The following values of formation energy, density of states near the Fermi level, density and mean nearest-neighbour distance were obtained from r2SCAN+rVV10 calculations in the unnamed plane-wave code for 7 crystals that contain boron.

| crystal | structure | formation energy (eV/atom) | DOS within 0.2 eV of the Fermi level (states/eV per atom) | density (g/cm³) | mean nearest-neighbour distance (Å) |
|---|---|---|---|---|---|
| Ta2BP | R-3m | -0.7195 | 0.35 | 11.948 | 2.3470 |
| MoB | I4_1/amd | -0.5386 | 0.31 | 8.652 | 2.0875 |
| MnB | I4_1/amd | -0.5129 | 0.29 | 6.545 | 1.9900 |
| CrB4 | Immm | -0.2736 | 0.10 | 4.310 | 1.7950 |
| AlBP2 | P-3m1 | 0.1079 | 0.26 | 2.998 | 2.1832 |
| InB2P3 | Fmm2 | 0.1282 | 0.07 | 3.305 | 1.9585 |
| InB2As3 | Fmm2 | 0.3575 | 0.07 | 4.663 | 2.0463 |

In most cases, the crystals with a higher density of states near the Fermi level are those with a lower formation energy. One exception concerns AlBP2 and CrB4. The density of states near the Fermi level is higher for AlBP2 (0.26 states/eV per atom) than for CrB4 (0.10 states/eV per atom), while the formation energy of AlBP2, at 0.1079 eV/atom, is higher than that of CrB4, at -0.2736 eV/atom.